Crystals of four elements compared by density of states near the Fermi level, maximum atomic spin moment and degree of spin polarisation near the Fermi level

The following table gives calculated density of states near the Fermi level, maximum atomic spin moment and degree of spin polarisation near the Fermi level for 9 crystals of four elements. The calculations used optB88-vdW and were carried out in VASP. Before these calculations, all structures had been relaxed with r2SCAN. Do not count the mean atomic mass among the computed results. It is fixed by the formula.

| crystal | structure | DOS within 0.2 eV of the Fermi level (states/eV per atom) | max. spin moment of an atom (μB) | degree of spin polarisation (%) | mean atomic mass (u) |
|---|---|---|---|---|---|
| SrMnNiAs2 | I-4m2 | 0.57 | 3.04 | 56 | 70 |
| HfNb2CrC4 | R3m | 0.40 | 1.98 | 16 | 58 |
| HfRuPb2O6 | P4/mmm | 0.40 | 0.97 | 11 | 79 |
| SrMnCuAs2 | I-4m2 | 0.38 | 3.46 | 28 | 71 |
| ScRuBi2O6 | P4/mmm | 0.37 | 0.90 | 36 | 66 |
| TaRuPb2O6 | P4/mmm | 0.29 | 0.75 | 52 | 79 |
| SrMnAgAs2 | I-4m2 | 0.27 | 3.71 | 72 | 80 |
| SrMnAuAs2 | I-4m2 | 0.26 | 3.71 | 65 | 98 |
| Mn2GaAgTe4 | I-42m | 0.14 | 4.21 | 4 | 100 |

- The table shows an inverse tendency between mean atomic mass and density of states near the Fermi level. A higher mean atomic mass mostly comes with a lower density of states near the Fermi level.
- A counterexample: HfRuPb2O6 (mean atomic mass 79 u, density of states near the Fermi level 0.40 states/eV per atom) and ScRuBi2O6 (mean atomic mass 66 u, density of states near the Fermi level 0.37 states/eV per atom). The mean atomic mass of HfRuPb2O6 is higher, yet its density of states near the Fermi level is higher.
- The highest density of states near the Fermi level in the table belongs to SrMnNiAs2, and the lowest density of states near the Fermi level belongs to Mn2GaAgTe4.